In this section we turn to 13 crystals of space group Pmc2_1, whose volume per atom and density were calculated with PET-OMAD-S+D3(BJ) using UPET and are set out in the table below. The column of mean atomic masses is derived from the formulae and does not depend on the calculations.

| crystal | mean atomic mass (u) | volume per atom (Å³) | density (g/cm³) |
|---|---|---|---|
| AlBN2 | 16.5 | 7.930 | 3.4 |
| ScGaN2 | 35.7 | 12.377 | 4.8 |
| Ga3AlN4 | 36.5 | 10.959 | 5.5 |
| TaVO5 | 44.6 | 14.829 | 5.0 |
| YGaN2 | 46.7 | 13.933 | 5.6 |
| Ga3InN4 | 47.5 | 12.098 | 6.5 |
| TaNbO5 | 50.6 | 16.438 | 5.1 |
| AlInP2 | 50.9 | 22.164 | 3.8 |
| ZnBeSe2 | 58.1 | 18.861 | 5.1 |
| ZrHfPb2S6 | 87.6 | 21.350 | 6.8 |
| W2SeS3 | 90.5 | 17.148 | 8.8 |
| InAlSb2 | 96.3 | 30.582 | 5.2 |
| Cs2SnPbI6 | 135.3 | 39.698 | 5.7 |

The largest volume per atom in the table belongs to Cs2SnPbI6 and the smallest to AlBN2, the two values being 39.698 Å³ and 7.930 Å³. Comparing the mean atomic mass with the volume per atom, one finds that the two mostly rise together, a higher mean atomic mass going with a larger volume per atom in most of the table.

Compare W2SeS3 and AlInP2. Although the mean atomic mass of W2SeS3 is higher (90.5 u against 50.9 u), its volume per atom (17.148 Å³) is smaller than the 22.164 Å³ of AlInP2. Among the 5 crystals that contain nitrogen, the volume per atom is 11.459 Å³ on average, while the remaining crystals give a mean of 22.634 Å³.